Minimum direct gap and electron affinity of films with (11-20) faces

15 films with (11-20) faces, minimum direct gap and electron affinity. All values calculated with HSE03 in VASP. The calculations use structures relaxed earlier with PBEsol.

| crystal | crystal structure | film | minimum direct gap (eV) | electron affinity (eV) |
|---|---|---|---|---|
| Al4GaP5(11-20) | R3m | 5.8 Å | 0.9 | 5.06 |
| Be3Si3SbP5(11-20) | – | 11 Å, Sb at the surface | 1.2 | 4.62 |
| GaInSb2(11-20) | P3m1 | 6.7 Å | 1.3 | 4.31 |
| In3AsP2(11-20) | P3m1 | 10.5 Å | 1.5 | 3.97 |
| AlInP2(11-20) | R3m | 8.0 Å | 2.3 | 3.93 |
| CdS(11-20) | – | 8 Å, S at the surface | 2.7 | 3.90 |
| In2CS(11-20) | P3m1 | 3.8 Å | 2.1 | 3.78 |
| Al3As2P(11-20) | P3m1 | 4.0 Å | 2.7 | 3.58 |
| ScAlInN3(11-20) | P3m1 | 9.4 Å | 1.1 | 3.57 |
| LiAlS2(11-20) | P3m1 | 9.4 Å | 3.4 | 3.48 |
| MgZnO2(11-20) | P3m1 | 8.2 Å | 3.4 | 3.21 |
| Zn2TeS(11-20) | P3m1 | 8.1 Å | 2.8 | 3.12 |
| Si2Ge(11-20) | P3m1 | 5.9 Å, H-capped | 2.0 | 3.11 |
| Be3CdSeS3(11-20) | R3m | 3.6 Å | 4.1 | 2.90 |
| BN(11-20) | wurtzite | 5.1 Å | 5.1 | 2.21 |

The table shows a tendency toward a smaller minimum direct gap in crystals with a larger electron affinity. The tendency does not hold for AlInP2(11-20) and ScAlInN3(11-20). Although the electron affinity of AlInP2(11-20) (3.93 eV) is larger than that of ScAlInN3(11-20) (3.57 eV), its minimum direct gap (2.3 eV) is larger than that of ScAlInN3(11-20) (1.1 eV). BN(11-20) has the largest minimum direct gap in the table (5.1 eV), Al4GaP5(11-20) the smallest (0.9 eV).